The table contains 9 films with (010) faces that contain selenium. For each crystal it shows the ionisation energy, mean nearest-neighbour distance and minimum direct gap, calculated with PBE in VASP.

| crystal | crystal structure | film | ionisation energy (eV) | mean nearest-neighbour distance (Å) | minimum direct gap (eV) |
|---|---|---|---|---|---|
| Bi2Sb2Te3Se3(010) | Cm | 6.3 Å | 4.799 | 2.73 | 0.71 |
| Sb4Te3Se3(010) | C2/m | 6.2 Å | 4.827 | 2.70 | 0.23 |
| ZnCd2SeS2(010) | Imm2 | 6.2 Å | 5.658 | 2.46 | 1.53 |
| BeCd2Se2S(010) | Imm2 | 6.1 Å | 5.159 | 2.36 | 1.32 |
| Mg3SnPb2Se6(010) | C2/m | 18.5 Å | 4.076 | 2.77 | 0.41 |
| Cs3RbAg2Au6Se6(010) | – | 11 Å, Ag at the surface | 4.574 | 2.69 | 1.04 |
| Zn3Be3Se2S4(010) | Cm | 5.6 Å | 6.202 | 2.14 | 2.36 |
| TlAgSe(010) | Pnma | 4.7 Å | 3.885 | 2.73 | 0.97 |
| CuAgGeSe3(010) | Cm | 6.2 Å | 5.033 | 2.40 | 0.62 |

The minimum direct gap is largest for Zn3Be3Se2S4(010), at 2.36 eV, and smallest for Sb4Te3Se3(010), at 0.23 eV. Crystals with a larger mean nearest-neighbour distance mostly have a smaller minimum direct gap. This is a tendency, not a strict rule. The tendency does not hold for Cs3RbAg2Au6Se6(010) and CuAgGeSe3(010). For Cs3RbAg2Au6Se6(010), the mean nearest-neighbour distance is 2.69 Å and the minimum direct gap is 1.04 eV. For CuAgGeSe3(010), they are 2.40 Å and 0.62 eV. So Cs3RbAg2Au6Se6(010) has the larger mean nearest-neighbour distance but the larger minimum direct gap.